## Calculated formation energy, density and volume per atom of crystals that contain niobium

Below are formation energy, density and volume per atom of 15 crystals that contain niobium, all computed with PBE in VASP.

| crystal | structure | formation energy (eV/atom) | density (g/cm³) | volume per atom (Å³) |
|---|---|---|---|---|
| NbAu3 | Fm-3m | -0.035 | 15.98 | 17.77 |
| TaNb2Ru9 | P4/mmm | -0.156 | 11.97 | 14.76 |
| Ta4Nb2CN5 | Pm | -1.057 | 11.77 | 11.65 |
| TiNbWN3 | Imm2 | -0.876 | 9.93 | 10.22 |
| ZrHfNbN3 | P-3m1 | -1.505 | 9.73 | 11.51 |
| Nb3WSi2 | C2 | -0.472 | 9.01 | 15.93 |
| Nb3Mo5N8 | Cm | -0.665 | 8.70 | 10.38 |
| Zr5NbN6 | C2/m | -1.638 | 7.36 | 11.91 |
| Nb2AsN | Pc | -0.543 | 7.36 | 15.50 |
| LaLuNb2O8 | C2 | -3.191 | 6.64 | 13.08 |
| NbN | zinc blende | -0.756 | 6.58 | 13.49 |
| HfNbVO6 | Cm | -2.785 | 6.17 | 12.52 |
| NbSnTe2Se2 | P2/m | -0.392 | 5.92 | 29.21 |
| TaNbAl6 | C2/m | -0.377 | 5.66 | 15.97 |
| TiNb2RuO8 | P2/m | -2.357 | 5.61 | 11.42 |

A higher formation energy tends to go with a larger volume per atom. Against this tendency, the formation energy of TiNbWN3 exceeds that of LaLuNb2O8 (-0.876 eV/atom against -3.191 eV/atom), while its volume per atom is smaller: 10.22 Å³ against 13.08 Å³. For the 7 crystals that contain nitrogen, the mean volume per atom comes to 12.09 Å³. The remaining crystals give 16.33 Å³. Of all entries, NbSnTe2Se2 has the largest volume per atom (29.21 Å³) and TiNbWN3 the smallest (10.22 Å³).